The maximum atomic spin moments of crystals that contain chromium

For 8 crystals that contain chromium we tabulate the maximum atomic spin moments. These are computed results, obtained with PBE using Quantum ESPRESSO. We take the structures as relaxed with PBEsol, a separate method from the one behind the tabulated values. Bear in mind that the mean atomic mass is a property of the formula alone and not an output of the calculations.

```
crystal       structure  mean atomic mass (u)  max. spin moment of an atom (μB)
CrCoBi2O6          P4mm                  62.5                              2.10
CrB2             P6/mmm                  24.5                              0.73
ZrCrN2            P-6m2                  42.8                              1.54
Ti4Ta2CrAlC4      P-6m2                  56.7                              2.58
CrAs          NiAs type                  63.5                              2.23
ZrHf2Cr3N6         Amm2                  57.4                              2.19
TaCrN2              P-6                  65.2                              1.18
CrCuS2             R-3m                  44.9                              2.61
```

Knowing the mean atomic mass of a crystal here tells us little about its maximum atomic spin moment.